The table below lists the density of states near the Fermi level and formation energy of 9 crystals of space group I4mm, as calculated with PBE in CP2K 2026.2.

| crystal | DOS within 0.2 eV of the Fermi level (states/eV per atom) | formation energy (eV/atom) |
|---|---|---|
| KLaWO4 | 0.41 | −2.2931 |
| Zr2HfCN2 | 0.26 | −1.6086 |
| VW2Si5Ge | 0.28 | −0.2602 |
| HfPdBi | 0.48 | −0.3371 |
| KLaMoO4 | 0.30 | −2.2827 |
| TaNbWC3 | 0.39 | −0.3890 |
| TiCuPbO4 | 0.18 | −1.4698 |
| HfTaNbC3 | 0.32 | −0.8110 |
| KLaCrO4 | 0.71 | −2.3440 |

Comparing the formation energy with the density of states near the Fermi level across the table reveals no consistent pattern. KLaCrO4 stands at the upper end of the range, with a density of states near the Fermi level of 0.71 states/eV per atom, and TiCuPbO4 at the lower end, with 0.18 states/eV per atom. The series KLaCrO4 0.71 states/eV per atom, KLaMoO4 0.30 states/eV per atom, KLaWO4 0.41 states/eV per atom, in which one element descends its group, shows a density of states near the Fermi level that changes direction along the way.